Listed below are 7 crystals of space group Pmn2_1 that contain boron together with their lattice parameter c and formation energy. Each value is the result of a PBE calculation performed in Quantum ESPRESSO.

```
crystal	c (Å)	formation energy (eV/atom)
NiAuB	5.61	0.170
NiPdB	4.95	-0.153
ScNbB2	4.77	-0.619
TiNbB2	4.67	-0.825
MnCoB2	4.01	-0.406
FeCoB2	3.96	-0.362
ZnNiB	3.92	0.044
```

At the two ends of the range in lattice parameter c are ZnNiB, with 3.92 Å, and NiAuB, with 5.61 Å. Sorting the crystals by lattice parameter c does not bring out any consistent trend in the formation energy. Although the lattice parameter c is almost identical for FeCoB2 (3.96 Å) and ZnNiB (3.92 Å), the formation energy is -0.362 eV/atom for the former and 0.044 eV/atom for the latter.